Calculated ionisation energy and electron affinity of films with (100) faces

This memo collects calculated ionisation energy and electron affinity for 10 films with (100) faces. The calculations were run with HSE06@PBE in GPAW 26.7.0. The crystal structures had been relaxed with PBEsol before these calculations were run.

```
crystal	crystal structure	film	ionisation energy (eV)	electron affinity (eV)
SiO2(100)	P4_12_12	5.0 Å	9.915	2.29
Si2CN4(100)	Aea2	5.5 Å	7.306	2.32
CaLi2GeO4(100)	I-42m	12.8 Å	8.394	3.06
ZnCdHgTe3(100)	Imm2	4.5 Å	5.548	3.22
AlGa2As2P(100)	I-4m2	4.0 Å	5.840	3.41
BaLiGaP2(100)	I-4m2	7.9 Å	4.232	3.55
AlGaAg2As2I2(100)	C2	15.3 Å	5.227	4.10
MgTaNbO6(100)	P-42_1m	7.1 Å	9.166	4.34
SiGeO4(100)	Cmmm	6.1 Å	9.596	4.41
ZnO(100)	P4_2/mnm	11.1 Å	7.224	4.49
```

The electron affinity does not follow the ionisation energy in any clear way across this set. Splitting the table by whether the crystals contain oxygen gives 5 crystals with a mean ionisation energy of 8.859 eV, and a mean of 5.631 eV for the rest.